## Films with (11-20) faces: calculated minimum direct gap, surface energy, electron affinity and mean nearest-neighbour distance

Listed below are 10 films with (11-20) faces together with their minimum direct gap, surface energy, electron affinity and mean nearest-neighbour distance, as calculated with PBEsol using the unnamed code.

| crystal | crystal structure | film | minimum direct gap (eV) | surface energy (J/m²) | electron affinity (eV) | mean nearest-neighbour distance (Å) |
|---|---|---|---|---|---|---|
| ZnHgSeS(11-20) | P3m1 | 10.1 Å | 1.048 | 0.192 | 4.47 | 2.400 |
| MgCd3Te4(11-20) | R3m | 4.6 Å | 2.183 | 0.254 | 3.33 | 2.732 |
| Cd5TeSeS3(11-20) | R3m | 4.2 Å | 2.026 | 0.280 | 3.74 | 2.498 |
| PbTe(11-20) | NiAs type | 13.5 Å | 0.582 | 0.340 | 3.95 | 3.097 |
| ZnSe(11-20) | R3m | 6.0 Å | 2.157 | 0.417 | 3.63 | 2.385 |
| GaIn4Sb5(11-20) | R3m | 9.1 Å | 0.820 | 0.429 | 3.92 | 2.762 |
| GaIn2P3(11-20) | P3m1 | 4.1 Å | 1.966 | 0.571 | 3.72 | 2.390 |
| GaAlAs2(11-20) | P3m1 | 4.0 Å | 1.885 | 0.596 | 3.78 | 2.395 |
| Al4GaAsP4(11-20) | R3m | 3.9 Å | 2.180 | 0.750 | 3.85 | 2.305 |
| Al3GaP2N2(11-20) | P3m1 | 5.2 Å | 1.452 | 0.827 | 4.15 | 2.032 |

A crystal with a higher surface energy usually has a smaller mean nearest-neighbour distance, with some exceptions. The trend does not hold for PbTe(11-20) and ZnHgSeS(11-20). Although the surface energy of PbTe(11-20) is higher, at 0.340 J/m² compared with 0.192 J/m², its mean nearest-neighbour distance is larger: 3.097 Å against 2.400 Å. GaIn4Sb5(11-20) and Cd5TeSeS3(11-20) form a further exception: the higher surface energy belongs to GaIn4Sb5(11-20) (0.429 J/m² compared with 0.280 J/m²), yet its mean nearest-neighbour distance is larger (2.762 Å compared with 2.498 Å). Splitting the table by whether the crystals contain aluminium gives a mean surface energy of 0.724 J/m² for those 3 and 0.355 J/m² for the rest. Of all entries, Al3GaP2N2(11-20) shows the highest surface energy and ZnHgSeS(11-20) the lowest, with values of 0.827 J/m² and 0.192 J/m².